**Table of maximum zone-centre phonon frequency without LO shift and mean nearest-neighbour distance for crystals that contain silicon**

For 16 crystals that contain silicon, the maximum zone-centre phonon frequency without LO shift and mean nearest-neighbour distance were calculated with PET-OMat-S+D3(BJ) using UPET. The results are given in the table below.

| crystal | structure | max. phonon at Γ, no LO shift (cm⁻¹) | mean nearest-neighbour distance (Å) |
|---|---|---|---|
| TiPtSi | half-Heusler | 305 | 2.5247 |
| Zn2SiGeSe6 | R3 | 350 | 2.4148 |
| Si2Ge3Sn | Imm2 | 398 | 2.4319 |
| SiPbAs2 | R3m | 425 | 2.4589 |
| MoSi2 | P6_422 | 433 | 2.5316 |
| WMoSi4 | P2 | 447 | 2.5379 |
| SiSe2 | Ibam | 489 | 2.2966 |
| SiSeS | P3m1 | 513 | 2.3686 |
| SiS2 | I-42d | 542 | 2.1400 |
| TiSiC2 | P6_3mc | 801 | 1.9147 |
| SiGe5N8 | R-3m | 836 | 1.9090 |
| TiSiO4 | Cmmm | 851 | 1.8280 |
| SiGeO4 | Cmmm | 862 | 1.8135 |
| GeSiC2 | P6_3mc | 889 | 1.9014 |
| Si7SnC8 | P3m1 | 920 | 1.8925 |
| Sr2CaGa3Si3H3 | R3 | 1139 | 2.0890 |

Among these crystals, the mean nearest-neighbour distance reached its maximum of 2.5379 Å for WMoSi4 and its minimum of 1.8135 Å for SiGeO4. The maximum zone-centre phonon frequency without LO shift tended to be lower where the mean nearest-neighbour distance was larger, with some exceptions. The trend was broken by WMoSi4 and Zn2SiGeSe6: although the mean nearest-neighbour distance was larger for WMoSi4 (2.5379 Å) than for Zn2SiGeSe6 (2.4148 Å), the maximum zone-centre phonon frequency without LO shift of WMoSi4 was higher, at 447 cm⁻¹ against 350 cm⁻¹.